**Calculated band gap, ionisation energy and electron affinity of films with (11-20) faces**

The table lists the band gap, ionisation energy and electron affinity of 11 films with (11-20) faces, all calculated with HSE06@PBE in GPAW. All calculations start from structures previously relaxed with PBE.

| crystal | crystal structure | film | band gap (eV) | ionisation energy (eV) | electron affinity (eV) |
|---|---|---|---|---|---|
| CsRbF2(11-20) | R-3m | 8.4 Å | 6.2 | 6.94 | 0.741 |
| MgTe(11-20) | wurtzite | 11.5 Å | 3.3 | 6.32 | 2.978 |
| GaInAsP(11-20) | R3m | 4.1 Å | 2.4 | 5.74 | 3.344 |
| Cd2TeSe(11-20) | P3m1 | 4.5 Å | 2.9 | 6.24 | 3.373 |
| Li2TaNbO6(11-20) | R-3 | 7.8 Å | 4.6 | 8.11 | 3.481 |
| InAlSb2(11-20) | R3m | 4.5 Å | 1.8 | 5.29 | 3.528 |
| Cd2SeS(11-20) | P3m1 | 8.6 Å | 2.5 | 6.59 | 4.138 |
| In3AsP2(11-20) | P3m1 | 6.4 Å | 1.2 | 5.50 | 4.295 |
| InBSbP(11-20) | P3m1 | 5.9 Å | 0.8 | 5.17 | 4.407 |
| AlGaSbAs(11-20) | R3m | 6.3 Å | 0.7 | 5.23 | 4.574 |
| KBiO3(11-20) | R-3c | 6.0 Å | 1.3 | 7.07 | 5.807 |

In general, a larger electron affinity goes with a smaller band gap in this table. The tendency does not hold for Li2TaNbO6(11-20) and GaInAsP(11-20). Of the two, Li2TaNbO6(11-20) has the larger electron affinity (3.481 eV against 3.344 eV), while its band gap is larger: 4.6 eV against 2.4 eV. Likewise, KBiO3(11-20) has a larger electron affinity than InBSbP(11-20) (5.807 eV and 4.407 eV, respectively), but the band gap of KBiO3(11-20) is larger, at 1.3 eV against 0.8 eV. At 6.2 eV, the band gap of CsRbF2(11-20) is the largest in the set. That of AlGaSbAs(11-20), 0.7 eV, is the smallest. The 3 crystals that contain antimony have a mean band gap of 1.1 eV, the others one of 3.0 eV. With an electron affinity of 3.481 eV for Li2TaNbO6(11-20) and 3.528 eV for InAlSb2(11-20), the two are almost alike in this respect, while their band gaps of 4.6 eV and 1.8 eV differ clearly.